## Calculated effective electron mass and lattice parameter c for crystals of space group Pmn2_1 that contain iodine

Listed are 9 crystals of space group Pmn2_1 that contain iodine with their effective electron mass and lattice parameter c, all calculated with PBE+D3(BJ) as implemented in VASP 6.6.1. Calculations of this kind do not show whether all of these crystals can be made. Some of them exist only on paper.

```
crystal,electron mass (mₑ),c (Å)
Bi2IClO2,0.55,9.218
Bi2Se2ICl,0.31,10.155
Bi2S2ICl,0.38,9.678
As2SeSI2,0.23,10.014
Sb2TeSI2,0.28,10.453
BiSbS2I2,0.33,10.187
Sb2S2IBr,0.39,9.853
Sb2SeSI2,0.33,10.251
BiSbSe2I2,0.26,10.486
```

BiSbSe2I2 has the largest lattice parameter c in the table (10.486 Å), and Bi2IClO2 has the smallest lattice parameter c (9.218 Å). The lattice parameter c tends to run against the effective electron mass: a larger effective electron mass usually comes with a smaller lattice parameter c. Sb2SeSI2 and As2SeSI2 go against this tendency: Sb2SeSI2 has the larger effective electron mass (0.33 mₑ against 0.23 mₑ), yet its lattice parameter c is larger (10.251 Å against 10.014 Å). Averaged over the 3 crystals that contain chlorine, the lattice parameter c is 9.684 Å, compared with 10.207 Å for the rest.